Computed ionisation energy, band gap and electron affinity for a set of films with (11-20) faces

In this example we consider 9 films with (11-20) faces. For each of them the ionisation energy, band gap and electron affinity were calculated at the HSE06+D3(BJ) level using VASP, and the results are collected in the following table. Before these calculations were made, the structures were relaxed with PBE.

\begin{tabular}{lrrrrr}
\hline
crystal & crystal structure & film & ionisation energy (eV) & band gap (eV) & electron affinity (eV) \\
\hline
Na6BiSb(11-20) & P-6m2 & 13.6 Å & 3.780 & 0.447 & 3.33 \\
Sr2AgAuBi2(11-20) & P-6m2 & 9.8 Å & 4.053 & 0.657 & 3.40 \\
GaInSb2(11-20) & P3m1 & 4.5 Å & 5.470 & 1.950 & 3.52 \\
Ga2SiTe(11-20) & P3m1 & 4.1 Å & 5.567 & 2.002 & 3.56 \\
CdHgSeS(11-20) & P3m1 & 8.6 Å & 6.401 & 2.008 & 4.39 \\
Al4AsP3(11-20) & R3m & 7.9 Å & 6.115 & 2.047 & 4.07 \\
Al2GaAsP2(11-20) & P3m1 & 3.9 Å & 6.218 & 2.785 & 3.43 \\
ZnCd2S3(11-20) & P3m1 & 6.1 Å & 6.600 & 2.944 & 3.66 \\
RbKH2(11-20) & R-3m & 8.3 Å & 4.017 & 3.139 & 0.88 \\
\hline
\end{tabular}

When we compare electron affinity and ionisation energy, we find that the two tend to rise together: a larger electron affinity mostly goes with a higher ionisation energy. The trend does not hold for Ga2SiTe(11-20) and Al2GaAsP2(11-20). Although the electron affinity of Ga2SiTe(11-20) is larger (3.56 eV compared with 3.43 eV), its ionisation energy of 5.567 eV is lower than the 6.218 eV of Al2GaAsP2(11-20). The crystals Sr2AgAuBi2(11-20) and Al2GaAsP2(11-20) agree closely in electron affinity (3.40 eV against 3.43 eV) but differ markedly in ionisation energy (4.053 eV against 6.218 eV). Of the crystals in the table, ZnCd2S3(11-20) has the highest ionisation energy, 6.600 eV, and Na6BiSb(11-20) has the lowest, 3.780 eV.